Calculated effective electron mass, mean nearest-neighbour distance and formation energy of crystals that contain phosphorus

The table lists the effective electron mass, mean nearest-neighbour distance and formation energy of 9 crystals that contain phosphorus, which we calculate with PBE in VASP 6.6.1.

| crystal | electron mass (mₑ) | mean nearest-neighbour distance (Å) | formation energy (eV/atom) |
|---|---|---|---|
| AlIn3As2P2 (P1) | 0.041 | 2.50 | -0.31 |
| Li5PCl2 (P2/m) | 0.434 | 2.45 | -1.23 |
| Al4In3As2P5 (Cm) | 0.110 | 2.45 | -0.42 |
| Al2Ga2AsP3 (Cm) | 0.141 | 2.39 | -0.48 |
| Ga6AsP5 (P3m1) | 0.179 | 2.39 | -0.39 |
| Li10PNCl4 (Pm) | 0.441 | 2.26 | -1.15 |
| AlGaBP3 (Imm2) | 0.357 | 2.21 | -0.28 |
| GaPb3PO7 (P6_3mc) | 0.599 | 1.85 | -1.58 |
| AlInP6O18 (P1) | 0.732 | 1.56 | -2.22 |

The formation energy is highest for AlGaBP3, at -0.28 eV/atom, and lowest for AlInP6O18, at -2.22 eV/atom. Crystals with a higher formation energy mostly have a smaller effective electron mass. A comparison of AlGaBP3 and Al4In3As2P5 runs against this tendency. AlGaBP3 has the higher formation energy of the two (-0.28 eV/atom against -0.42 eV/atom), while its effective electron mass (0.357 mₑ) is larger than that of Al4In3As2P5 (0.110 mₑ). Averaging over the 4 crystals that contain arsenic, we obtain a formation energy of -0.40 eV/atom. The remaining crystals average -1.29 eV/atom. These calculations do not show whether all of these crystals can be made, and some of them exist only on paper.